For 8 crystals that contain arsenic, the densities of states near the Fermi level come from calculations with TPSS in VASP. The table collects them. The structures used here were relaxed with r2SCAN before these calculations were made. Unlike the other columns, the mean atomic mass was not calculated. It is taken from the formula.

```
crystal       structure  mean atomic mass (u)  DOS within 0.2 eV of the Fermi level (states/eV per atom)
In3AsPN            P3m1                    77                                                       0.11
Al3Ga2AsN4         Imm2                    35                                                       0.11
Nb2BAs         P6_3/mmc                    68                                                       0.31
Sr2Ti2As2OF2     I4/mmm                    53                                                       0.40
Nb2SiAs        P6_3/mmc                    72                                                       0.42
BaPd2As2         I4/mmm                   100                                                       0.45
NbWAs2P2             Cm                    81                                                       0.46
CoIrAsP            Pmm2                    89                                                       0.59
```

In general, a higher density of states near the Fermi level goes with a higher mean atomic mass. An exception to the trend: Sr2Ti2As2OF2 has a higher density of states near the Fermi level than In3AsPN (0.40 states/eV per atom against 0.11 states/eV per atom), but a lower mean atomic mass (53 u against 77 u).